Formation energy and mean nearest-neighbour distance of crystals that contain germanium

This table collects calculated values for 9 crystals that contain germanium. The properties shown are formation energy and mean nearest-neighbour distance, and every value comes from r2SCAN+SOC calculations in the unnamed code.

| crystal | structure | formation energy (eV/atom) | mean nearest-neighbour distance (Å) |
|---|---|---|---|
| TaWGe | P4/nmm | -0.038 | 2.6342 |
| Si11Ge | P3m1 | 0.004 | 2.3588 |
| Ta2GeC | P3m1 | 0.140 | 2.1774 |
| Si2Ge2SnC | P3m1 | 0.249 | 2.1911 |
| SiGe4Sn3 | P-43m | 0.059 | 2.5232 |
| Ti2Pd3MoGe3 | Amm2 | -0.511 | 2.5396 |
| VMoSiGe3 | Cm | -0.153 | 2.6177 |
| VMoGe3As | Cm | -0.104 | 2.6181 |
| GeB4 | R-3m | 0.335 | 1.8546 |

Among these crystals, the formation energy is highest for GeB4, where it reaches 0.335 eV/atom. It is lowest for Ti2Pd3MoGe3, at -0.511 eV/atom. Comparing any two crystals in the table, the one with the higher formation energy will usually have the smaller mean nearest-neighbour distance. This is a general pattern rather than a rule without exceptions. One exception is given by TaWGe and Ti2Pd3MoGe3, with values of formation energy of -0.038 eV/atom and -0.511 eV/atom and values of mean nearest-neighbour distance of 2.6342 Å and 2.5396 Å. Here the crystal with the higher formation energy, TaWGe, has the larger mean nearest-neighbour distance. Taking the mean formation energy over the 3 crystals that contain molybdenum gives -0.256 eV/atom. For the remaining crystals, the mean is 0.125 eV/atom.